### Densities of states near the Fermi level of crystals of three elements

I calculated the densities of states near the Fermi level of 10 crystals of three elements with r2SCAN in the unnamed code, and the table below lists the results. Geometries: relaxed earlier with PBE+D3(BJ), then kept fixed for these calculations. Mean atomic masses follow from the formulas alone.

| crystal | structure | mean atomic mass (u) | DOS within 0.2 eV of the Fermi level (states/eV per atom) |
|---|---|---|---|
| TiMoSe4 | P-6m2 | 76.62 | 0.168 |
| NbWSe4 | P-6m2 | 98.77 | 0.438 |
| NbPF | P-6m2 | 47.63 | 0.404 |
| ReMoSe4 | P-6m2 | 99.67 | 0.530 |
| LaTbTe6 | Amm2 | 132.93 | 0.234 |
| TiSnS4 | P2/m | 49.14 | 0.109 |
| NbSbTe4 | P-6m2 | 120.84 | 0.828 |
| CuSnO2 | P4/nmm | 53.56 | 0.350 |
| BaZrTe6 | Amm2 | 124.27 | 0.352 |
| Ti3Te2O4 | P-3m1 | 51.42 | 0.517 |

I checked whether the density of states near the Fermi level tracks the mean atomic mass, and in this set it does not in any clear way. Mean density of states near the Fermi level: 0.557 states/eV per atom over the 3 crystals that contain niobium, 0.323 states/eV per atom over all others.